The change in volume per atom and distance to the site's neighbours of point defects in crystals that contain cadmium as calculated

Listed here are the change in volume per atom and distance to the site's neighbours of 6 point defects in crystals that contain cadmium, each value calculated with r2SCAN in the unnamed code.

```
crystal    crystal structure                      defect  change in volume (%)  mean distance to neighbours (Å)
CdS                rock salt                      25% Sb                 4.284                            2.765
Cd3As2              P4_2/nmc  Te-doped, cell of 40 atoms                 1.996                            3.050
ThCd2                 P6/mmm                    8.33% In                 0.422                            2.951
Mg2ZnCdO4               P3m1   N-doped, cell of 32 atoms                -0.297                            2.012
CaCdC2O6                 R-3  Ag-doped, cell of 40 atoms                -0.685                            2.338
CdSbO3                    R3  Ga-doped, cell of 40 atoms                -1.471                            2.099
```

No crystal here has a change in volume per atom above that of CdS with 25% Sb (4.284 %) or below that of Ga-doped CdSbO3 (-1.471 %). Crystals with a larger distance to the site's neighbours mostly have a larger change in volume per atom as well.

I note Te-doped Cd3As2 and CdS with 25% Sb as one departure from the rule. The distance to the site's neighbours of Te-doped Cd3As2 (3.050 Å) is larger than that of CdS with 25% Sb (2.765 Å), and still its change in volume per atom, 1.996 %, is smaller than 4.284 %. For the crystals that contain oxygen, 3 in all, the change in volume per atom averages -0.818 %, while the others average 2.234 %.